The table lists outward shift of the neighbours and maximum shift of a host atom for 11 point defects in crystals that contain titanium, calculated with SevenNet-l3i5 in SevenNet.

```
crystal	crystal structure	defect	mean outward shift of neighbours (Å)	max. shift of a host atom (Å)
Ti4CN3	Cmmm	C-on-N antisite (site 1 of 2), cell of 32 atoms	-0.01	0.017
Ti4AlGaC2	P-6m2	Ti-on-Al antisite, cell of 32 atoms	0.01	0.027
Ba2TiTaO6	P4/mmm	O vacancy (next to 1 Ta and 1 Ti), cell of 29 atoms	0.04	0.052
ZrHf2TiN4	C2/m	Ti-on-Zr antisite, cell of 32 atoms	-0.04	0.053
Ti2Al2NiCu2Ir	P-4m2	Al-on-Ir antisite, cell of 32 atoms	0.06	0.093
ZrHf2TiO8	Cm	Ti-on-Hf antisite (site 2 of 2), cell of 36 atoms	-0.05	0.130
TiSi2	Fddd	Ti vacancy, +2.4% biaxial strain in the (001) plane, cell of 35 atoms	-0.05	0.172
HfTiSi4	F222	Si vacancy (14-fold site), cell of 35 atoms	-0.02	0.190
TiNbCo4	F-43m	Nb vacancy, cell of 23 atoms	-0.04	0.225
Ti3PtSi4	Pm	Ti vacancy (site 1 of 3), cell of 31 atoms	-0.18	0.385
TiSiN2O	Cc	Ti vacancy, cell of 39 atoms	0.27	0.802
```

Knowing the maximum shift of a host atom of a crystal here says little about its outward shift of the neighbours. The mean outward shift of the neighbours is 0.09 Å for the 3 crystals that contain oxygen and −0.03 Å for all others. At the top in outward shift of the neighbours stands the Ti vacancy in TiSiN2O with 0.27 Å, at the bottom the Ti vacancy in Ti3PtSi4 with −0.18 Å.